## Calculated substitution energy and maximum gap near the Fermi level of bismuth-doped crystals

The table lists the calculated substitution energy and maximum gap near the Fermi level of 9 bismuth-doped crystals. All values were obtained with r2SCAN+D3(BJ) in VASP 6.6.1.

| crystal | crystal structure | defect | substitution energy (eV) | max. gap near the Fermi level (eV) |
|---|---|---|---|---|
| ZrHfS4 | P2/m | Bi-doped, cell of 24 atoms | 5.6 | 1.33 |
| GaS | R-3m | Bi-doped, cell of 52 atoms | 3.1 | 1.65 |
| GaSe | R3m | Bi-doped, cell of 28 atoms | 2.3 | 0.86 |
| SnSe2 | CdI2 type | Bi-doped, cell of 27 atoms | 1.8 | 0.87 |
| Sb2Te3 | R-3m | Bi-doped, cell of 35 atoms | 0.5 | 0.22 |
| Te6Br2O11 | Cmcm | Bi-doped, cell of 38 atoms | 0.4 | 3.29 |
| Sb2AsS2 | C2/m | Bi-doped, cell of 30 atoms | 0.3 | 0.33 |
| As2S3 | P2_1/c | Bi-doped, cell of 40 atoms | −0.3 | 2.00 |
| As2Te3 | R-3m | Bi-doped, cell of 35 atoms | −0.5 | 0.39 |

In the table, the maximum gap near the Fermi level of Bi-doped Te6Br2O11 (3.29 eV) is the largest, and that of Bi-doped Sb2Te3 (0.22 eV) the smallest. In this set, the maximum gap near the Fermi level does not follow the substitution energy in any clear way. Defect energies are given for neutral defects, with atoms exchanged with the pure elements.